Summary of transverse speed of sound and basal-plane lattice thermal conductivity at 300 K across crystals of space group I-4m2

For 9 crystals of space group I-4m2, the table lists transverse speed of sound and basal-plane lattice thermal conductivity at 300 K. These are calculated values, obtained with PBEsol in VASP.

| crystal | transverse speed of sound (km/s) | basal-plane lattice thermal conductivity at 300 K (W/(m K)) |
|---|---|---|
| GaIn2Sb3 | 1.998 | 10.12 |
| Ga5In3Sb8 | 2.071 | 10.97 |
| Ga2InSb2As | 2.208 | 9.98 |
| In3AsP2 | 2.448 | 35.49 |
| Mg3SeS2 | 2.602 | 14.82 |
| AlB2Sb3 | 3.095 | 50.89 |
| Ga3AsP2 | 3.292 | 40.92 |
| Al2GaP3 | 4.036 | 43.85 |
| ZrHfSi2O8 | 4.277 | 16.06 |

If you compare two crystals, the one with the higher transverse speed of sound usually has the higher basal-plane lattice thermal conductivity at 300 K as well. Take ZrHfSi2O8 and AlB2Sb3, which do not fit: the transverse speed of sound of ZrHfSi2O8 is higher (4.277 km/s, against 3.095 km/s for AlB2Sb3), whilst its basal-plane lattice thermal conductivity at 300 K is lower (16.06 W/(m K), against 50.89 W/(m K)). The mean transverse speed of sound is 2.181 km/s for the 4 crystals that contain indium and 3.460 km/s for all the others. The transverse speed of sound is highest for ZrHfSi2O8, at 4.277 km/s, and lowest for GaIn2Sb3, at 1.998 km/s.